## Calculated values of density of states near the Fermi level, mean nearest-neighbour distance and band gap across films that contain indium

Using the unnamed code at the PBEsol level, we calculated the density of states near the Fermi level, mean nearest-neighbour distance and band gap of 16 films that contain indium. The results are tabulated below.

| crystal | crystal structure | film | DOS within 0.2 eV of the Fermi level (states/eV per atom) | mean nearest-neighbour distance (Å) | band gap (eV) |
|---|---|---|---|---|---|
| InNi3(0001) | P6_3/mmc | 4.2 Å | 1.3 | 2.458 | 0.00 |
| V2In(100) | I4/mmm | 7.9 Å | 1.2 | 2.522 | 0.00 |
| Nb8In(100) | I4/mmm | 9.8 Å | 1.2 | 2.720 | 0.00 |
| Th4AlIn(101) | – | 9 Å, In at the surface | 1.2 | 3.064 | 0.00 |
| ScInCu(11-20) | P6_3/mmc | 9.0 Å | 0.9 | 2.688 | 0.00 |
| Hf2ZnIn4(100) | – | 10 Å, Zn at the surface | 0.8 | 2.883 | 0.00 |
| Hf2In5(100) | P4/mbm | 5.1 Å | 0.8 | 3.019 | 0.00 |
| InCuO2(11-20) | R3m | 5.1 Å | 0.5 | 1.979 | 0.00 |
| InAu3BiSb(001) | P2_1/m | 8.8 Å | 0.4 | 2.707 | 0.00 |
| InAu3Sb2(001) | I4/mmm | 8.6 Å | 0.4 | 2.740 | 0.00 |
| InSb(100) | I-4m2 | 5.8 Å | 0.4 | 3.041 | 0.00 |
| InBiSbAs(11-20) | R3m | 4.1 Å | 0.4 | 2.753 | 0.00 |
| RbIn2Au4(101) | I4/mcm | 6.0 Å | 0.4 | 2.817 | 0.00 |
| CrIn2TeO8(010) | Cmmm | 3.4 Å | 0.3 | 1.976 | 0.00 |
| InPb4Te5(110) | I4/mmm | 6.4 Å | 0.2 | 2.994 | 0.00 |
| In2AgAuO4(11-20) | P-6m2 | 8.2 Å | 0.1 | 2.055 | 0.00 |

Sorting by density of states near the Fermi level does not bring the mean nearest-neighbour distance into any recognisable order. In terms of mean nearest-neighbour distance, the extremes are Th4AlIn(101) (3.064 Å) and CrIn2TeO8(010) (1.976 Å).